**Table of minimum direct gap and ionisation energy for sheets that contain hydrogen**

The table below lists the minimum direct gap and ionisation energy of 6 sheets that contain hydrogen, all calculated with r2SCAN+D3(BJ) in the unnamed code.

```
crystal          form  minimum direct gap (eV)  ionisation energy (eV)
ZnH2O2   single layer                      2.9                     4.0
LiHO         5 layers                      4.6                     5.2
AlHO2        4 layers                      5.3                     6.0
GaHO2    single layer                      3.4                     6.0
CaHBr        3 layers                      4.6                     7.1
MgAl2H8      3 layers                      5.5                     8.1
```

Among these crystals, MgAl2H8 has the largest minimum direct gap, 5.5 eV, and ZnH2O2 the smallest minimum direct gap, 2.9 eV. In most cases, a higher ionisation energy goes together with a larger minimum direct gap. An exception is GaHO2: its ionisation energy (6.0 eV) is higher than that of LiHO (5.2 eV), yet its minimum direct gap, 3.4 eV, is smaller than that of LiHO (4.6 eV).